**Table of shear modulus and density for crystals of four elements**

The shear modulus and density given here for 11 crystals of four elements are results of PET-MAD-S 1.6+D3(BJ) calculations carried out with UPET 0.3.1.

| crystal | structure | shear modulus (GPa) | density (g/cm³) |
|---|---|---|---|
| InB5PN5 | Cm | 49.1 | 2.95 |
| Al4SbAsP2 | Pmm2 | 39.1 | 3.33 |
| Al4In3As2P5 | Cm | 37.8 | 3.92 |
| AlGaSbP | R3m | 35.9 | 4.30 |
| ZnCdSiS4 | Imma | 26.6 | 4.15 |
| Sb6Te4Se4S | Cm | 18.4 | 5.98 |
| Al8Te3Se3S2 | Pm | 15.7 | 3.51 |
| In8Te2Se3S3 | P3m1 | 14.9 | 5.28 |
| Cd3HgSe2S2 | Pm | 14.4 | 5.88 |
| Tl2Pt4Bi3I3 | Cm | 12.5 | 10.69 |
| Sb4SeS3I4 | Pm | 11.3 | 5.31 |

A shear modulus of 49.1 GPa is calculated for InB5PN5, the highest value in the table. The lowest, 11.3 GPa, belongs to Sb4SeS3I4. Crystals with a higher shear modulus tend to have a lower density. An exception is AlGaSbP: its shear modulus is higher than that of Al8Te3Se3S2 (35.9 GPa against 15.7 GPa), yet its density is higher (4.30 g/cm³ against 3.51 g/cm³). For the 4 crystals that contain phosphorus, the shear modulus averages 40.5 GPa. The remaining crystals average 16.3 GPa.